Table of maximum zone-centre phonon frequency without LO shift and shear modulus for crystals of three elements

This table holds calculated maximum zone-centre phonon frequency without LO shift and shear modulus for 11 crystals of three elements. The method was PBE, run in the unnamed code.

| crystal | structure | max. phonon at Γ, no LO shift (cm⁻¹) | shear modulus (GPa) |
|---|---|---|---|
| TaGaB4 | Pmmm | 817 | 118.8 |
| GeSnO4 | P2_1/c | 741 | 99.3 |
| Mg4ZnO5 | R-3m | 646 | 97.1 |
| TiMo2N3 | P-3m1 | 591 | 218.0 |
| CaZn3O4 | Pm | 539 | 30.5 |
| Ba2MnO3 | C2/c | 538 | 30.6 |
| Al5AsP4 | R3m | 459 | 45.5 |
| Al2SbP | R3m | 404 | 35.7 |
| Al2CoRu | Heusler | 343 | 111.9 |
| MnHgS2 | P-4m2 | 273 | 15.9 |
| NaCuCl2 | P3m1 | 222 | 3.2 |

In most pairs of crystals, the one with the higher shear modulus also has the higher maximum zone-centre phonon frequency without LO shift. Al2CoRu and CaZn3O4 break the tendency. With 111.9 GPa, the shear modulus of Al2CoRu is higher than the 30.5 GPa of CaZn3O4. Its maximum zone-centre phonon frequency without LO shift, 343 cm⁻¹, is lower than the 539 cm⁻¹ of CaZn3O4. The tendency fails for TiMo2N3 and GeSnO4 too. With 218.0 GPa against 99.3 GPa, TiMo2N3 has the higher shear modulus. Its maximum zone-centre phonon frequency without LO shift, 591 cm⁻¹, is lower than the 741 cm⁻¹ found for GeSnO4. TaGaB4 has the highest maximum zone-centre phonon frequency without LO shift in the table, at 817 cm⁻¹. NaCuCl2 has the lowest, at 222 cm⁻¹.